Crystals that contain oxygen, calculated density of states near the Fermi level, degree of spin polarisation near the Fermi level and net spin moment per atom

For 9 crystals that contain oxygen, the density of states near the Fermi level, degree of spin polarisation near the Fermi level and net spin moment per atom were calculated with AM05 in SIESTA 5.4.2 and are given in the table. Before these calculations, each structure was relaxed with PBE. No calculation lies behind the mean atomic mass. The formula fixes it.

```
crystal     structure  DOS within 0.2 eV of the Fermi level (states/eV per atom)  degree of spin polarisation (%)  net moment per atom (μB)  mean atomic mass (u)
LaTiRuSnO6      F-43m                                                        0.4                            32.53                     0.070                    50
Ca2TaRuO6        I4/m                                                        0.4                            85.51                     0.100                    46
CdCuSn2O6          R3                                                        0.4                            97.19                     0.100                    51
V3MoO6             R3                                                        0.3                            52.35                     0.310                    34
BaCaRu2O6        Amm2                                                        0.6                             7.36                     0.347                    48
CrBiPO         P4/nmm                                                        0.4                            17.85                     0.545                    77
LaCrPO         P4/nmm                                                        0.3                            26.87                     0.557                    59
CaFe2PbO6      P4/mmm                                                        0.2                            23.05                     0.723                    45
BaFe2PbO6      P4/mmm                                                        0.2                            10.57                     0.733                    55
```

The largest net spin moment per atom in the table belongs to BaFe2PbO6 (0.733 μB), the smallest to LaTiRuSnO6 (0.070 μB). Degree of spin polarisation near the Fermi level and net spin moment per atom tend to move in opposite directions in this table. CaFe2PbO6 goes against this: its degree of spin polarisation near the Fermi level is higher than that of BaCaRu2O6 (23.05 % against 7.36 %), yet its net spin moment per atom is larger (0.723 μB against 0.347 μB). Mean net spin moment per atom: 0.172 μB for the 3 crystals that contain ruthenium, 0.495 μB for the rest.